### Elastic constant C33 and volume per atom across crystals of three elements

Tabulated are calculated elastic constant C33 and volume per atom (PET-OMat-S, UPET) for 9 crystals of three elements.

\begin{tabular}{lrr}
\hline
crystal & C33 (GPa) & volume per atom (Å³) \\
\hline
MgCd2Te3 (P3m1) & 57.37 & 35.7 \\
HfTiSi (R3m) & 168.09 & 19.3 \\
LiTaO3 (R3c) & 263.60 & 10.8 \\
CoCu2Ag3 (P4mm) & 124.31 & 14.7 \\
AlBiO3 (R3c) & 212.69 & 11.4 \\
PdPtSi (half-Heusler) & 208.52 & 15.7 \\
Zn4Ni5Sn (P4/mmm) & 182.26 & 12.8 \\
Pb5SeS4 (R-3m) & 68.87 & 27.6 \\
MgTiO3 (R3c) & 236.58 & 10.5 \\
\hline
\end{tabular}

Elastic constant C33 and volume per atom tend to move in opposite directions across the table. One departure: HfTiSi exceeds CoCu2Ag3 in elastic constant C33 (168.09 GPa against 124.31 GPa), while its volume per atom of 19.3 Å³ is larger than the 14.7 Å³ of CoCu2Ag3. The elastic constant C33 is highest for LiTaO3, at 263.60 GPa, and lowest for MgCd2Te3, at 57.37 GPa.